Density of states near the Fermi level and maximum atomic spin moment for a set of point defects in crystals that contain manganese

Below are 14 point defects in crystals that contain manganese with their density of states near the Fermi level and maximum atomic spin moment. I computed every value in Quantum ESPRESSO at the PBE level.

```
crystal      crystal structure                                      defect  DOS within 0.4 eV of the Fermi level (states/eV per atom)  max. spin moment of an atom (μB)
MnHg                 CsCl type                Hg vacancy, cell of 31 atoms                                                        0.6                               4.0
MnPtSb            half-Heusler                  Pb-doped, cell of 24 atoms                                                        0.3                               3.9
MnCu2SnS4                I-42m                                      25% Mg                                                        0.2                               3.8
Mn2ZnSe4              I4_1/amd                  Cu-doped, cell of 28 atoms                                                        0.4                               3.7
Mn2BiSb                  P-6m2                                      25% Pb                                                        0.6                               3.4
MnCoNiSn                 F-43m         Sn-on-Co antisite, cell of 32 atoms                                                        0.7                               3.4
MnZn                 CsCl type                  Cu-doped, cell of 32 atoms                                                        0.6                               3.3
Mn3Ni8Pt                P4/mmm                                    6.25% Co                                                        1.0                               3.3
MnNi3               Cu3Au type                  Cr-doped, cell of 32 atoms                                                        1.1                               3.2
MnCrSb2                  P-3m1                                       25% V                                                        0.7                               3.2
MnFe2Co2Ni7               Pmmm                                    14.3% Cu                                                        0.8                               3.2
MnZn3                   P4/mmm  Zn vacancy (site 2 of 2), cell of 31 atoms                                                        0.5                               3.1
MnCo4Ni3                 P-4m2                                    16.7% Cu                                                        1.1                               3.0
MnIr                    P4/mmm                  Co-doped, cell of 32 atoms                                                        1.1                               2.5
```

Most crystals with a higher density of states near the Fermi level come out with a smaller maximum atomic spin moment. Against this tendency, the maximum atomic spin moment of the Sn-on-Co antisite in MnCoNiSn (3.4 μB) is larger than that of the Zn vacancy in MnZn3 (3.1 μB), although the Sn-on-Co antisite in MnCoNiSn has a higher density of states near the Fermi level (0.7 states/eV per atom against 0.5 states/eV per atom). The mean density of states near the Fermi level comes to 0.9 states/eV per atom over the 5 crystals that contain nickel, and to 0.6 states/eV per atom over all others.